The 9 point defects in crystals that contain tungsten in this table are compared by defect formation energy, density of states near the Fermi level and outward shift of the neighbours. The calculations used PBEsol and were run in the unnamed code.

```
crystal,crystal structure,defect,defect formation energy (eV),DOS within 0.4 eV of the Fermi level (states/eV per atom),mean outward shift of neighbours (Å)
Ta8W,I4/mmm,"Ta vacancy (8-fold site), cell of 26 atoms",3.227,1.166,-0.102
W2C,Pbcn,"W vacancy, cell of 23 atoms",2.180,0.444,-0.068
Nb2W2AsP3,Fmm2,"W vacancy, cell of 23 atoms",1.588,0.328,-0.040
Zr2WSi2,P4/mbm,"Si vacancy, cell of 29 atoms",3.674,0.461,-0.033
TaW5Mo2,Pm,"W vacancy (next to 2 Mo, 2 Ta and 4 W), cell of 31 atoms",4.041,0.542,-0.031
TiNbAl12W2,I4/mmm,"Ti-on-W antisite, cell of 32 atoms",-1.325,0.293,-0.006
NbWSi3Ge,Pm,"Ge-on-Si antisite (next to 4 Ge, 3 Nb, 1 Si and 2 W), cell of 24 atoms",0.480,0.267,0.019
NbW2CN2,C2,"W vacancy, cell of 23 atoms",1.844,0.250,0.111
Ta2WMoC4,Amm2,"Ta vacancy (site 1 of 2), cell of 23 atoms",5.192,0.426,0.119
```

Of the crystals listed, the Ta vacancy in Ta2WMoC4 has the largest outward shift of the neighbours, 0.119 Å, and the Ta vacancy in Ta8W has the smallest, −0.102 Å. Crystals with a higher density of states near the Fermi level tend to have a smaller outward shift of the neighbours.

The tendency does not hold for the W vacancy in TaW5Mo2 and the W vacancy in W2C. The density of states near the Fermi level of the W vacancy in TaW5Mo2, 0.542 states/eV per atom, is higher than that of the W vacancy in W2C, 0.444 states/eV per atom, but its outward shift of the neighbours, −0.031 Å, is larger than the −0.068 Å of the W vacancy in W2C. The 3 crystals that contain carbon have a mean outward shift of the neighbours of 0.054 Å. For the others the mean is −0.032 Å.